This table lists elastic constant C44, Young's modulus and density for 11 crystals of space group R-3m that contain selenium. All values were calculated with rVV10 in the unnamed code.

| crystal | C44 (GPa) | Young's modulus (GPa) | density (g/cm³) |
|---|---|---|---|
| Sb2TeSe2 | 27.22 | 56 | 5.844 |
| As2Te2Se | 19.52 | 57 | 5.761 |
| Bi2Te2Se | 22.67 | 50 | 7.346 |
| MgSc2Se4 | 5.75 | 24 | 3.646 |
| Bi2TeSe2 | 26.54 | 53 | 7.326 |
| Ga2TeSe2 | 2.95 | 27 | 5.687 |
| Ge4TeSe3 | 11.76 | 44 | 5.108 |
| Sb2Te2Se | 21.42 | 51 | 5.951 |
| La2SeCl2F2 | 16.34 | 59 | 4.830 |
| MgGa2Se4 | 11.17 | 45 | 4.526 |
| Sc2Te2Se | 14.18 | 52 | 5.022 |

The density ranges from 3.646 g/cm³ for MgSc2Se4 to 7.346 g/cm³ for Bi2Te2Se. Where the density is higher, the elastic constant C44 is usually higher too. Ga2TeSe2 and La2SeCl2F2 run against this tendency. The density of Ga2TeSe2 is higher, at 5.687 g/cm³ against 4.830 g/cm³. Yet its elastic constant C44 is lower, at 2.95 GPa against 16.34 GPa. The mean density is 6.006 g/cm³ for the 8 crystals that contain tellurium. For the remaining crystals it is 4.334 g/cm³. The series As2Te2Se 5.761 g/cm³, Sb2Te2Se 5.951 g/cm³, Bi2Te2Se 7.346 g/cm³ replaces one element by the next one down its group. Each step raises the density.